Table of computed electron affinity and mean nearest-neighbour distance for sheets that contain tungsten

For 7 sheets that contain tungsten, the electron affinity and mean nearest-neighbour distance given here were obtained from calculations with r2SCAN+rVV10, performed in the unnamed plane-wave code.

```
crystal	form	electron affinity (eV)	mean nearest-neighbour distance (Å)
WMoO6	2 layers	7.5	1.77
ZnWO4	3 layers	4.3	1.84
WS2	turned 180°, S over a hollow	4.0	2.41
Ag2WSe4	single layer	4.0	2.44
WMoTe4	4 layers	3.9	2.72
WMoSe4	single layer	3.9	2.53
WTe2	4 layers	3.8	2.72
```

The table shows a tendency for the electron affinity to decrease as the mean nearest-neighbour distance increases, such that crystals with a larger mean nearest-neighbour distance mostly have a smaller electron affinity.